Calculated values of surface energy, density of states near the Fermi level, mean nearest-neighbour distance and work function for 10 films that contain rhodium are collected in the table. All calculations used r2SCAN and were run in VASP.

| crystal | crystal structure | film | surface energy (J/m²) | DOS within 0.2 eV of the Fermi level (states/eV per atom) | mean nearest-neighbour distance (Å) | work function (eV) |
|---|---|---|---|---|---|---|
| LiRh2As(110) | Heusler | 4.1 Å | 1.15 | 0.64 | 2.5252 | 4.150 |
| RhTe2(001) | Pa-3 | 6.4 Å | 0.52 | 0.89 | 2.6313 | 4.656 |
| RhO2(110) | rutile | 6.3 Å | 1.45 | 0.73 | 1.9356 | 6.636 |
| Al3NiPtRh(110) | P4mm | 6.2 Å | 1.64 | 0.45 | 2.5070 | 4.887 |
| RhSn(001) | P2_13 | 10.3 Å | 1.07 | 0.49 | 2.6547 | 4.445 |
| RhRu(001) | C2/m | 4.1 Å | 2.67 | 1.41 | 2.5577 | 4.985 |
| Al2RhIr(110) | P4/mmm | 6.3 Å | 2.13 | 0.45 | 2.5490 | 4.927 |
| RhPb2(101) | I4/mcm | 11.0 Å | 0.60 | 0.59 | 2.7933 | 4.030 |
| RhPb(10-11) | P6/mmm | 12.1 Å | 1.06 | 0.42 | 2.6654 | 4.156 |
| Zr2Rh(101) | I4/mcm | 6.3 Å | 1.84 | 1.21 | 2.6551 | 3.812 |

At the top of the density of states near the Fermi level scale stands RhRu(001) with 1.41 states/eV per atom, at the bottom RhPb(10-11) with 0.42 states/eV per atom. Between the density of states near the Fermi level and the surface energy of these crystals there is no clear connection.